Distance to the site's neighbours, maximum gap near the Fermi level, substitution energy and change in volume per atom in tin-doped crystals that contain nitrogen

The table lists distance to the site's neighbours, maximum gap near the Fermi level, substitution energy and change in volume per atom for 15 tin-doped crystals that contain nitrogen. All values were calculated with r2SCAN in VASP 6.6.1.

| crystal | crystal structure | defect | mean distance to neighbours (Å) | max. gap near the Fermi level (eV) | substitution energy (eV) | change in volume (%) |
|---|---|---|---|---|---|---|
| BN | zinc blende | Sn-doped, cell of 54 atoms | 1.8901 | 4.68 | 13.604 | 5.382 |
| MgSiN2 | Pna2_1 | Sn-doped, cell of 32 atoms | 2.0199 | 4.06 | 4.208 | 3.691 |
| ScAl2InN4 | I-4 | Sn-doped, cell of 32 atoms | 2.1786 | 2.64 | 1.863 | 0.742 |
| Al5InN6 | Cm | Sn-doped, cell of 36 atoms | 2.1310 | 2.53 | 5.413 | 2.935 |
| ScGaN2 | P3m1 | Sn-doped, cell of 36 atoms | 2.1480 | 2.10 | 2.264 | 2.189 |
| Sc2Ga2InN5 | R3m | Sn-doped, cell of 40 atoms | 2.1998 | 2.04 | 2.110 | 1.478 |
| Sc2AlInN4 | Pmm2 | Sn-doped, cell of 32 atoms | 2.2426 | 1.66 | 3.877 | 1.999 |
| YScAl2N4 | P2/m | Sn-doped, cell of 32 atoms | 2.2393 | 1.39 | 5.867 | 0.083 |
| Sc5InN6 | P2/m | Sn-doped, cell of 24 atoms | 2.2423 | 1.32 | 5.586 | 0.324 |
| YSc4InN6 | Cm | Sn-doped, cell of 24 atoms | 2.2731 | 1.28 | 5.644 | 0.412 |
| Sc4AlN5 | I4/m | Sn-doped, cell of 30 atoms | 2.2195 | 0.97 | 5.425 | 0.139 |
| Y3InN4 | R-3m | Sn-doped, cell of 32 atoms | 2.3395 | 0.81 | 5.251 | −1.059 |
| Ga2InN3 | P6_3mc | Sn-doped, cell of 36 atoms | 2.1144 | 0.54 | 2.200 | 2.402 |
| InAlN2 | P3m1 | Sn-doped, cell of 36 atoms | 2.0760 | 0.53 | 1.254 | 0.469 |
| Al3AsPN | Imm2 | Sn-doped, cell of 30 atoms | 2.4986 | 0.51 | 2.271 | 1.839 |

Substitution energy and maximum gap near the Fermi level do not follow each other in any clear way in this set. A mean substitution energy of 2.191 eV holds for the 3 crystals that contain gallium. The remaining crystals average 5.022 eV. The highest substitution energy belongs to Sn-doped BN (13.604 eV). The lowest substitution energy belongs to Sn-doped InAlN2 (1.254 eV). Neutral defects are considered. Atoms are exchanged with the pure elements when the energies are computed.